### Calculated maximum atomic spin moment, formation energy and volume per atom for crystals that contain fluorine

Here are 11 crystals that contain fluorine with their maximum atomic spin moment, formation energy and volume per atom. These values come from PBE+U calculations run in VASP.

| crystal | structure | max. spin moment of an atom (μB) | formation energy (eV/atom) | volume per atom (Å³) |
|---|---|---|---|---|
| Rb3CdNi2F9 | P4/mmm | 1.9 | -2.65 | 15.58 |
| CsVZnF6 | Imma | 1.9 | -3.05 | 16.75 |
| KHf2CoF11 | C2/m | 2.8 | -3.69 | 15.50 |
| SrLiMn2F11 | I4/mcm | 3.0 | -2.91 | 13.80 |
| CrCuF4 | I4_1md | 3.2 | -2.39 | 12.54 |
| CsCo3F10 | Pma2 | 3.2 | -2.29 | 13.45 |
| AlFeAg2F7 | Imma | 3.8 | -2.57 | 13.54 |
| VFeOF5 | P3_1 | 4.4 | -2.77 | 13.68 |
| Li2MnFeF7 | Imm2 | 4.6 | -2.88 | 13.23 |
| Mn5CuF12 | Cmmm | 4.7 | -2.77 | 13.34 |
| CaMnF4 | I4/mcm | 4.7 | -3.58 | 13.25 |

- There is a general tendency for the maximum atomic spin moment to be smaller when the volume per atom is larger, but it is a tendency, not a strict rule.
- For Mn5CuF12 and CrCuF4, the volume per atom is 13.34 Å³ and 12.54 Å³, and the maximum atomic spin moment is 4.7 μB and 3.2 μB. Here the crystal with the larger volume per atom has the larger maximum atomic spin moment, against the tendency.
- A further case is VFeOF5 against CsCo3F10. With 13.68 Å³ against 13.45 Å³, VFeOF5 has the larger volume per atom, but its maximum atomic spin moment is larger: 4.4 μB against 3.2 μB.
- The mean maximum atomic spin moment is 4.2 μB for the 4 crystals that contain manganese and 3.0 μB for all the others.
- The volume per atom hardly separates SrLiMn2F11 (13.80 Å³) from VFeOF5 (13.68 Å³), but the maximum atomic spin moment does: 3.0 μB for the first and 4.4 μB for the second.

These numbers do not show which of the crystals can be made. Some of them have so far only been described on paper.